For 18 crystals that contain germanium, minimum direct gaps were computed with VASP 6.6.1 at the SCAN level and are collected below. Geometry relaxation had been carried out with PBE before these calculations. The mean atomic mass is not a calculated result but follows from the formula.

```
crystal    structure  minimum direct gap (eV)  mean atomic mass (u)
SiGeO4          R-3m                    4.385                 27.45
Si3Ge2C5        P3m1                    3.617                 28.96
Si2GeSnO8       Cmmm                    2.788                 31.29
Ga2SiGeO7         Cm                    3.041                 32.01
Si9Ge            R3m                    1.700                 32.54
MgZnGe2O6         R3                    3.356                 33.09
GeO2        P4_12_12                    3.519                 34.88
GeO2          P3_121                    3.826                 34.88
Zr2GeO6        P-3m1                    2.627                 39.01
Si3Ge           Pmma                    0.809                 39.22
ZnGeO2          R-3m                    1.042                 42.50
GeSnO4          P2/c                    1.712                 42.56
Cu2GeO2         C2/c                    1.685                 46.34
Zr2HfGeO8         P1                    4.489                 46.80
SiGe        wurtzite                    0.686                 50.36
Si4Ge3Sn         R3m                    0.361                 56.12
SiGe5          I-4m2                    0.286                 65.21
Ge2TeSe         R-3m                    0.326                 87.96
```

Among all entries, Zr2HfGeO8 has the largest minimum direct gap at 4.489 eV, while SiGe5 has the smallest at 0.286 eV. The data show a tendency for minimum direct gap to be smaller where mean atomic mass is higher.

This does not hold for Zr2HfGeO8 and Si9Ge: Zr2HfGeO8 has the higher mean atomic mass (46.80 u against 32.54 u), but its minimum direct gap is larger (4.489 eV against 1.700 eV). A mean minimum direct gap of 2.952 eV is found for the 11 crystals that contain oxygen. The remaining crystals average 1.112 eV.